### Calculated ionisation energy and electron affinity of films that contain oxygen

This table gives calculated values of the ionisation energy and electron affinity for 8 films that contain oxygen, with every calculation done in VASP 6.6.1 at the HSE06 level. For the structures, I used geometries that had been relaxed earlier with PBE.

| crystal | crystal structure | film | ionisation energy (eV) | electron affinity (eV) |
|---|---|---|---|---|
| TiGeO4(010) | Cmmm | 16.3 Å | 8.8 | 6.2 |
| WO3(11-20) | P6/mmm | 12.4 Å | 7.3 | 6.1 |
| In2Ge2O7(110) | C2/m | 16.0 Å | 8.6 | 5.5 |
| HfO2(100) | Pca2_1 | 10.5 Å | 8.1 | 2.5 |
| TiO2(101) | rutile | 7.5 Å | 7.5 | 4.1 |
| PbSbBrO2(100) | I4mm | 3.9 Å | 6.4 | 2.9 |
| ZrO2(100) | – | 9 Å, Zr at the surface | 6.0 | 1.7 |
| LaLuO3(11-20) | P3m1 | 5.6 Å | 4.8 | 1.3 |

Of all the crystals in the table, TiGeO4(010) has the highest ionisation energy at 8.8 eV, while LaLuO3(11-20) has the lowest ionisation energy at 4.8 eV. There is a tendency in the table for a larger electron affinity to go together with a higher ionisation energy, even if not every crystal fits it. An example that breaks the trend is WO3(11-20), whose electron affinity of 6.1 eV is larger than the 2.5 eV of HfO2(100), but whose ionisation energy of 7.3 eV is lower than the 8.1 eV of HfO2(100).